# Data set: volume per atom and formation energy of crystals that contain selenium

The data set covers 12 crystals that contain selenium. Their volume per atom and formation energy are computed values, from PET-MAD-S 1.6+D3(BJ) calculations run in UPET. Please note that the mean atomic mass is fixed by the formula alone and is not one of the calculated quantities.

| crystal | structure | volume per atom (Å³) | formation energy (eV/atom) | mean atomic mass (u) |
|---|---|---|---|---|
| Bi2Sb2Te5Se | Cm | 33.0 | -0.2370 | 137.85 |
| HfPtSe2S2 | Pm | 21.9 | -1.0151 | 99.27 |
| WSeS | P3m1 | 19.3 | -0.8124 | 98.29 |
| GaIn5Se6 | Cm | 28.5 | -0.6643 | 93.14 |
| BaCd2SeC | P3m1 | 23.4 | -0.2210 | 90.63 |
| HfSnSe2S2 | P-3m1 | 24.1 | -1.0701 | 86.54 |
| In2SeS | Pmn2_1 | 25.2 | -0.7013 | 85.17 |
| Sn4Se5S3 | P3m1 | 24.8 | -0.4886 | 80.49 |
| TiSe5 | Cmcm | 24.2 | -0.6561 | 73.79 |
| Mg3CdSe4 | Cm | 26.5 | -1.2879 | 62.65 |
| Mg4Te2SeS | Pmm2 | 28.3 | -1.2969 | 57.93 |
| Al2SeS | Pmn2_1 | 24.1 | -0.8635 | 41.25 |

Across these entries, mean atomic mass does not follow volume per atom in any obvious way. Taking only the 7 crystals that contain sulfur, the mean volume per atom comes to 24.0 Å³. The other crystals give a mean of 27.1 Å³.